# Computed values for crystals of space group P3m1 that contain selenium: lattice parameter a and formation energy

The table lists the lattice parameter a and formation energy of 18 crystals of space group P3m1 that contain selenium, calculated with LDA in SIESTA. The mean atomic mass comes straight from the formula. It is not an output of the calculations.

```
crystal     mean atomic mass (u)   a (Å)  formation energy (eV/atom)
YMoSe3                     84.35  3.9183                     -0.7571
W2Mo2Se7S                  95.37  3.2535                     -0.6671
Ta2SeS3                    89.51  3.3200                     -1.2334
In2TeSe                   109.05  4.1563                     -0.3754
GaInSe2                    85.62  3.8645                     -0.5172
Cd2HgSe3                  110.39  4.2642                     -0.3812
NbWSeS3                    75.32  3.2338                     -1.0797
ScGe2SbSe5                 78.54  3.9064                     -0.6841
MnHgTeSe                  115.52  4.3145                      0.0804
Sb8TeSe3                  111.55  4.1506                     -0.1013
CdHgTeSe                  129.89  4.4017                     -0.2408
PtMoSe4                   101.15  3.5126                     -0.3238
NbWTe2Se2                 114.98  3.4562                     -0.4363
ZnHgTeSe                  118.14  4.2460                     -0.2127
Ga3InSe4                   79.98  3.8134                     -0.5362
Bi8Se3S                   161.73  4.1741                     -0.1928
Hg4Te2SeS                 146.07  4.4249                     -0.1251
MoSnSe4                    88.42  3.6047                     -0.2892
```

A rough rule holds in this set. A larger lattice parameter a tends to come with a higher formation energy. Treat it as a tendency only. Here is a case that breaks the rule. YMoSe3 has a lattice parameter a of 3.9183 Å, PtMoSe4 one of 3.5126 Å. So the lattice parameter a is larger for YMoSe3. Its formation energy is -0.7571 eV/atom, though, and that is lower than -0.3238 eV/atom for PtMoSe4.